## Calculated maximum atomic spin moment and maximum gap near the Fermi level for point defects in crystals that contain potassium

So what we're looking at is maximum atomic spin moment and maximum gap near the Fermi level for 15 point defects in crystals that contain potassium, all calculated with PBE in VASP 6.6.1.

```
crystal   crystal structure                                                             defect  max. spin moment of an atom (μB)  max. gap near the Fermi level (eV)
K3Mn2Cl7             I4/mmm                         Cl vacancy (site 3 of 3), cell of 23 atoms                             4.276                                 1.1
KCrP2S7                  C2                                                           7.14% As                             2.778                                 0.8
KNiP3O9                  R3                          O vacancy (site 3 of 3), cell of 27 atoms                             1.652                                 2.1
KVCu2Se4               Ama2                                                           12.5% Co                             1.629                                 0.4
KAuF4                I4/mcm                                          O-doped, cell of 24 atoms                             0.636                                 0.9
CsK3Br4               Im-3m                                                             25% Se                             0.489                                 2.6
K2Te                   Immm  Bi-doped, +1% biaxial strain in the (110) plane, cell of 24 atoms                             0.331                                 1.1
KNb2CuO6                R32                                       Cu vacancy, cell of 39 atoms                             0.271                                 1.1
KLiTe                P4/nmm  As-doped, −1% biaxial strain in the (001) plane, cell of 24 atoms                             0.269                                 2.0
KSbS2                  C2/c                                 S-on-Sb antisite, cell of 32 atoms                             0.267                                 0.9
K2GeAs2                Ibam                                         Se-doped, cell of 30 atoms                             0.084                                 0.5
K2HCl                  R-3m                                        K vacancy, cell of 27 atoms                             0.075                                 3.9
K5Te3                  I4/m                         K vacancy (15-fold site), cell of 31 atoms                             0.075                                 0.5
KPt2Se3                R-3m                                        K vacancy, cell of 23 atoms                             0.057                                 0.8
K5Br2Cl3               C2/m                                       Br vacancy, cell of 29 atoms                             0.010                                 3.7
```

The maximum atomic spin moment spans from 0.010 μB for the Br vacancy in K5Br2Cl3 up to 4.276 μB for the Cl vacancy in K3Mn2Cl7. For maximum atomic spin moment and maximum gap near the Fermi level, there's no clear pattern across the table. Compare the O vacancy in KNiP3O9 and KVCu2Se4 with 12.5% Co. Their maximum atomic spin moment is nearly the same, 1.652 μB and 1.629 μB, but their maximum gap near the Fermi level differs clearly, 2.1 eV against 0.4 eV.